### Calculated longitudinal speed of sound and elastic constant C44 of crystals that contain mercury

This table brings together the longitudinal speed of sound and elastic constant C44 of 14 crystals that contain mercury. The numbers come from calculations with MACE-MPA-0+D3(BJ) in MACE.

| crystal | longitudinal speed of sound (km/s) | C44 (GPa) |
|---|---|---|
| Hg2GeSnP4 (I-4) | 4.109 | 27 |
| Cu2HgSiTe4 (I-42m) | 3.469 | 25 |
| CdHg4S5 (I-4m2) | 3.248 | 22 |
| Zn3Be2HgS6 (P3m1) | 5.123 | 22 |
| ZnHg4Te5 (I-4m2) | 2.841 | 21 |
| ZnHgS2 (R3m) | 3.905 | 17 |
| HgZnTe2 (R3m) | 3.120 | 13 |
| Au2HgSiTe4 (I-42m) | 2.808 | 12 |
| Li2HgSiTe4 (I-42m) | 2.833 | 12 |
| CdHgTeSe (P3m1) | 2.906 | 10 |
| CdHgSeS (P3m1) | 3.157 | 9 |
| ZnHg2Te2S (P3m1) | 2.750 | 9 |
| Hg3SeS2 (P3m1) | 2.957 | 9 |
| HgSe (wurtzite) | 2.701 | 8 |

The elastic constant C44 and the longitudinal speed of sound follow each other fairly well. A higher elastic constant C44 usually means a higher longitudinal speed of sound. An exception to this trend shows up with ZnHg4Te5 and CdHgSeS. Although ZnHg4Te5 has the higher elastic constant C44 of the two (21 GPa against 9 GPa), its longitudinal speed of sound is lower, at 2.841 km/s against 3.157 km/s.